## Maximum gap near the Fermi level and substitution energy in arsenic-doped crystals

GPAW calculations with PBE+D3(BJ) provided the maximum gap near the Fermi level and substitution energy of the 16 arsenic-doped crystals in the table.

| crystal | crystal structure | defect | max. gap near the Fermi level (eV) | substitution energy (eV) |
|---|---|---|---|---|
| Mo2TeSe3 | P3m1 | As-doped, −3% biaxial strain in the (0001) plane, cell of 24 atoms | 0.51 | 1.40 |
| HfSn4Se3S7 | Cm | As-doped, cell of 30 atoms | 0.32 | 1.55 |
| WTeS | P-3m1 | As-doped, −2.25% biaxial strain in the (0001) plane, cell of 24 atoms | 0.23 | 0.15 |
| MoSeS | P-6m2 | As-doped, cell of 24 atoms | 0.48 | 1.71 |
| W3MoSe3S5 | P3m1 | As-doped, cell of 36 atoms | 0.36 | 1.47 |
| WMoSe2S2 | Pm | As-doped, cell of 24 atoms | 0.43 | 1.40 |
| MoTeSe | P-6m2 | As-doped, cell of 24 atoms | 0.21 | 1.11 |
| Bi2Sb2Se3S3 | R3m | As-doped, cell of 30 atoms | 0.43 | 1.32 |
| WMoS4 | R3m | As-doped, +1% biaxial strain in the (0001) plane, cell of 24 atoms | 0.25 | 2.04 |
| CrWSe2S2 | P3m1 | As-doped, −2% biaxial strain in the (0001) plane, cell of 24 atoms | 0.24 | 1.59 |
| W3MoSe4S4 | Cm | As-doped, cell of 24 atoms | 0.55 | 1.53 |
| SbSI | Pnma | As-doped, cell of 24 atoms | 1.04 | 1.72 |
| BiSbSe2I2 | Pmn2_1 | As-doped, cell of 24 atoms | 1.06 | 1.52 |
| GaIn3Se2S2 | P3m1 | As-doped, cell of 32 atoms | 0.27 | 1.82 |
| WSe2 | P6_3/mmc | As-doped, +2.4% biaxial strain in the (0001) plane, cell of 24 atoms | 0.56 | 1.43 |
| Sn3SeS5 | P3m1 | As-doped, cell of 36 atoms | 0.49 | 1.85 |

The values show no systematic dependence of the maximum gap near the Fermi level on the substitution energy.

Defect energies are stated for neutral defects, with the pure elements as the reservoir for atoms added or removed.